Calculated volume per atom, transverse speed of sound and estimated Vickers hardness of crystals that contain aluminium

The table below gives the volume per atom, transverse speed of sound and estimated Vickers hardness for 9 crystals that contain aluminium. All values were obtained from PET-OMAD-S calculations carried out in UPET 0.3.1.

```
crystal        structure  volume per atom (Å³)  transverse speed of sound (km/s)  estimated Vickers hardness (GPa)
AlGa2InSb2As2         Cm                27.045                               2.3                              4.24
Al2GaAs3            P3m1                22.853                               2.9                              5.52
Al2AsP            Pmn2_1                21.620                               3.6                              5.86
Al2AsP             P2_13                19.765                               3.5                              6.16
Al7InSb2As2P4         Cm                23.636                               3.0                              5.00
AlBAs2               R3m                18.167                               3.4                              7.47
Al4AsP3             P3m1                21.052                               3.8                              5.91
AlGaIn4As5P           Cm                25.869                               2.4                              4.37
Al3GaSb3P           Amm2                26.681                               2.6                              4.27
```

The largest volume per atom in the table belongs to AlGa2InSb2As2 (27.045 Å³) and the smallest volume per atom to AlBAs2 (18.167 Å³). Each crystal that ranks higher in volume per atom ranks lower in estimated Vickers hardness, so the two orderings are exact reverses of each other.